**Computed mean nearest-neighbour distances for crystals of space group R-3m that contain cobalt**

The table lists the mean nearest-neighbour distances of 13 crystals of space group R-3m that contain cobalt, calculated with SevenNet-l3i5 in SevenNet 0.13.0. Unlike the other columns, the mean atomic mass was fixed by the formula alone.

```
crystal	mean atomic mass (u)	mean nearest-neighbour distance (Å)
MgCoO2	29	2.1198
Co2Ni2RuSi10	41	2.3058
CoIrSi4	61	2.3142
CoNi4Si10	38	2.3218
CoNiSi2Ge2	53	2.3598
CoIrSi2Ge2	75	2.3699
CoPtSi2Ge2	76	2.3758
CoPdSi2Ge2	61	2.3794
FeCo	57	2.4783
Co3Ru	69	2.5048
Al2Tl2CoAu	120	2.5723
CoPd	83	2.6521
CoSn	89	2.6581
```

The mean nearest-neighbour distance ranged from 2.1198 Å for MgCoO2 to 2.6581 Å for CoSn. Where the mean nearest-neighbour distance was larger, the mean atomic mass was usually higher too. This did not hold for FeCo and CoIrSi2Ge2. FeCo had a larger mean nearest-neighbour distance (2.4783 Å, against 2.3699 Å for CoIrSi2Ge2), and yet its mean atomic mass was lower: 57 u against 75 u. For CoNiSi2Ge2 2.3598 Å, CoPdSi2Ge2 2.3794 Å, CoPtSi2Ge2 2.3758 Å, the mean nearest-neighbour distance did not follow the step down the group in a consistent way.